All entries are calculated values: the density of states near the Fermi level and work function of 7 films that contain niobium, computed with r2SCAN using VASP 6.6.1. All values refer to crystal structures that had been relaxed with PBE in an earlier step.

```
crystal	crystal structure	film	DOS within 0.2 eV of the Fermi level (states/eV per atom)	work function (eV)
NbAlRu2(110)	Heusler	4.4 Å	0.7	4.643
Ta2NbC3(010)	Immm	4.5 Å	0.4	3.193
NbPS(001)	Immm	12.0 Å	0.3	5.164
NbGe2(0001)	P6_222	4.5 Å	0.7	4.330
Hf3TiNb2N6(100)	C2/m	6.7 Å	0.4	2.263
TaNbN(100)	P4/nmm	4.7 Å	0.7	3.786
HfTa2NbO8(010)	Imm2	10.5 Å	0.4	3.280
```

Among these crystals, NbPS(001) has the largest work function (5.164 eV) and Hf3TiNb2N6(100) the smallest work function (2.263 eV). Within this set, the density of states near the Fermi level gives no useful indication of the work function.